## Computed defect formation energy and maximum shift of a host atom of tellurium interstitials

The table lists defect formation energy and maximum shift of a host atom for 9 tellurium interstitials. All values were calculated with r2SCAN in the unnamed plane-wave code.

| crystal | crystal structure | defect | defect formation energy (eV) | max. shift of a host atom (Å) |
|---|---|---|---|---|
| PtTe2 | CdI2 type | Te interstitial, cell of 28 atoms | 4.19 | 2.23 |
| MgMnTeO6 | P312 | Te interstitial, cell of 28 atoms | 5.96 | 2.10 |
| CdTe | wurtzite | Te interstitial, cell of 37 atoms | 2.85 | 1.52 |
| ZnCdTe2 | R3m | Te interstitial, cell of 29 atoms | 1.74 | 1.36 |
| MgTe | NiAs type | Te interstitial, cell of 49 atoms | 4.42 | 1.30 |
| MgZn6Te7 | R3m | Te interstitial, cell of 43 atoms | 1.88 | 1.08 |
| Sn3Te2Se | P-3m1 | Te interstitial, cell of 25 atoms | 2.52 | 0.84 |
| BaTe | CsCl type | Te interstitial, cell of 33 atoms | 4.77 | 0.80 |
| SrRuTeO6 | P312 | Te interstitial, cell of 28 atoms | 4.10 | 0.52 |

No clear link between the maximum shift of a host atom and the defect formation energy appears in these data. The maximum shift of a host atom ranges from 0.52 Å for the Te interstitial in SrRuTeO6 to 2.23 Å for the Te interstitial in PtTe2. The energies are for neutral defects. Exchange of atoms is with the pure elements.